## Calculated values of transverse speed of sound, Grüneisen parameter, mean nearest-neighbour distance and heat capacity at 300 K for crystals that contain hydrogen

The following table reports calculated transverse speed of sound, Grüneisen parameter, mean nearest-neighbour distance and heat capacity at 300 K for 12 crystals that contain hydrogen, obtained with PET-OMAD-S in UPET.

| crystal | structure | transverse speed of sound (km/s) | Grüneisen parameter at 300 K | mean nearest-neighbour distance (Å) | isobaric heat capacity at 300 K (J/(K·mol of atoms)) |
|---|---|---|---|---|---|
| Ti3NbH8 | Pm-3m | 1.371 | 0.63 | 1.905 | 9.4 |
| Sr2RuH6 | Fm-3m | 2.613 | 1.38 | 1.925 | 13.0 |
| Ca3Ga3Ge2SnH3 | R3 | 2.572 | 1.40 | 2.097 | 20.3 |
| Mg2FeH6 | Fm-3m | 4.651 | 2.18 | 1.705 | 12.7 |
| CaH2 | Pnma | 3.950 | 1.23 | 2.268 | 13.0 |
| LuTiH4 | P4/mmm | 2.784 | 1.11 | 1.959 | 10.0 |
| Ba2SrAl3Si3H3 | R3 | 3.174 | 1.32 | 2.132 | 18.8 |
| BaH2 | fluorite | 2.256 | 1.14 | 2.701 | 15.5 |
| K4H3Cl | Pm-3m | 2.580 | 0.53 | 2.957 | 21.4 |
| CaGaSiH | P3m1 | 3.323 | 1.54 | 2.069 | 19.3 |
| K2HCl | P4/mmm | 2.420 | 0.68 | 3.032 | 22.8 |
| BaAlGeH | P3m1 | 2.729 | 1.33 | 2.150 | 19.4 |

Among the crystals considered, K2HCl has the largest mean nearest-neighbour distance (3.032 Å), whereas Mg2FeH6 has the smallest mean nearest-neighbour distance (1.705 Å). The heat capacity at 300 K and the mean nearest-neighbour distance are positively correlated: where the heat capacity at 300 K is higher, the mean nearest-neighbour distance is usually larger too. This trend is not without exceptions. Ca3Ga3Ge2SnH3 has a higher heat capacity at 300 K than BaH2 (20.3 J/(K·mol of atoms) against 15.5 J/(K·mol of atoms)), yet its mean nearest-neighbour distance is smaller (2.097 Å against 2.701 Å). A further exception concerns CaGaSiH and CaH2: CaGaSiH has the higher heat capacity at 300 K (19.3 J/(K·mol of atoms) against 13.0 J/(K·mol of atoms)), yet its mean nearest-neighbour distance of 2.069 Å is smaller than the 2.268 Å found for CaH2.